I ran PET-OMat-S+D3(BJ) calculations in UPET for 9 crystals of space group P3m1. The table gives their density and formation energy. Unlike the other columns, the mean atomic mass is fixed by the formula.

```
crystal        mean atomic mass (u)  density (g/cm³)  formation energy (eV/atom)
MgS                           28.18             2.10                       −1.50
Al2GaAsP2                     43.43             3.43                       −0.47
Ti2Sn2SeS7                    53.05             4.21                       −0.91
Al3Ga3As5P                    57.97             4.30                       −0.37
Al3In3As5P                    69.25             4.59                       −0.27
PtSn2SeS5                     74.64             5.88                       −0.48
Zn2CdSe3                      80.01             5.40                       −0.60
Ga8Te4Se3S                    83.57             5.18                       −0.42
Ga4In4Sb4AsP3                 87.07             5.26                       −0.14
```

PtSn2SeS5 comes out with the highest density, 5.88 g/cm³. At the other end is MgS, with 2.10 g/cm³. Crystals with a higher mean atomic mass mostly have a higher density as well. It is a tendency, not a strict rule. Ga8Te4Se3S and PtSn2SeS5 go against this. Ga8Te4Se3S has the higher mean atomic mass, 83.57 u against 74.64 u. Yet its density is lower, 5.18 g/cm³ against 5.88 g/cm³. Why is Ga8Te4Se3S less dense than PtSn2SeS5, although its atoms are heavier? The volume per atom explains it fully. For Ga8Te4Se3S it is 26.8 Å³, and for PtSn2SeS5 it is 21.1 Å³. Density is mean atomic mass over volume per atom, so the larger volume more than offsets the larger mass. The 4 crystals that contain selenium have a mean density of 5.17 g/cm³. The others average 3.94 g/cm³.